## Computed density and mean nearest-neighbour distance in crystals that contain iron

I ran MACE-MPA-0 calculations in MACE 0.3.16 for 9 crystals that contain iron, and the table gives the resulting density and mean nearest-neighbour distance. The mean atomic mass was not a result of the calculations but followed from the formula.

| crystal | mean atomic mass (u) | density (g/cm³) | mean nearest-neighbour distance (Å) |
|---|---|---|---|
| Fe2NiPt3 (P2/m) | 125.94 | 15.1 | 2.6648 |
| HfCdFe2Re2 (Pm) | 129.17 | 13.7 | 2.6531 |
| Fe2PdRu (P4/mmm) | 79.80 | 9.7 | 2.5967 |
| Fe2Ni (P-3m1) | 56.79 | 8.1 | 2.4663 |
| Mn3FeTe4 (C2/m) | 91.38 | 6.8 | 2.8049 |
| YFeNi4Se8 (F-43m) | 72.24 | 5.8 | 2.4510 |
| ZnFe2S4 (spinel) | 43.62 | 4.5 | 2.2935 |
| RbFeS2 (C2/c) | 51.36 | 3.4 | 2.4426 |
| KFe2S6 (Fd-3m) | 38.13 | 3.1 | 2.3657 |

Of all the crystals in the table, Fe2NiPt3 came out with the highest density, 15.1 g/cm³, while KFe2S6 came out with the lowest density, 3.1 g/cm³. Crystals with a higher density mostly had a higher mean atomic mass as well. Fe2NiPt3 and HfCdFe2Re2 did not fit this. The density of Fe2NiPt3 was higher (15.1 g/cm³ against 13.7 g/cm³), but its mean atomic mass was lower, 125.94 u against 129.17 u. The lower density of HfCdFe2Re2 despite its heavier atoms came down to volume. Each atom occupied 15.65 Å³ in HfCdFe2Re2 but only 13.88 Å³ in Fe2NiPt3, and density is mean atomic mass divided by volume per atom. Averaged over the 3 crystals that contain sulfur, the density was 3.7 g/cm³. For the others the mean was 9.9 g/cm³.